**Calculated electron affinity, band gap, surface energy and mean nearest-neighbour distance of films that contain fluorine**

This table gives calculated electron affinity, band gap, surface energy and mean nearest-neighbour distance for 11 films that contain fluorine. The calculations used PBE and were run in VASP.

```
crystal         crystal structure    film  electron affinity (eV)  band gap (eV)  surface energy (J/m²)  mean nearest-neighbour distance (Å)
LuF3(10-10)                 P-3m1   6.7 Å                     2.0          6.880                   0.27                                2.154
MgF2(100)                  rutile   9.4 Å                     3.1          6.369                   0.67                                1.969
MgZnF4(010)                  Cmmm  13.5 Å                     4.2          3.918                   0.51                                1.995
KF(001)                 rock salt  13.5 Å                     0.8          5.159                   0.18                                2.693
NaInF4(11-20)                R-3m   7.8 Å                     4.0          4.093                   0.30                                2.139
CaZnF4(001)                I4_1/a   5.6 Å                     3.2          5.037                   0.38                                1.998
RbF(001)                rock salt   8.6 Å                     0.9          4.813                   0.15                                2.844
Na3Ag2F5(010)                Immm   4.9 Å                     3.5          1.665                   0.22                                2.379
CdF2(111)                fluorite  12.7 Å                     5.3          3.013                   0.32                                2.379
Mg3Br4F2(100)              I4/mmm   3.9 Å                     4.3          2.425                   0.26                                2.257
Rb2SnF6(10-10)              P-3m1  16.1 Å                     2.3          5.134                   0.16                                2.223
```

The band gap mostly goes down as the electron affinity goes up. MgF2(100) and RbF(001) run the other way. The electron affinity of MgF2(100), at 3.1 eV, is larger than the 0.9 eV of RbF(001), yet the band gap of MgF2(100) is larger, at 6.369 eV against 4.813 eV. Likewise, LuF3(10-10) has a larger electron affinity than KF(001), at 2.0 eV against 0.8 eV, and still a larger band gap, at 6.880 eV against 5.159 eV. Of all entries, LuF3(10-10) has the largest band gap (6.880 eV) and Na3Ag2F5(010) the smallest band gap (1.665 eV).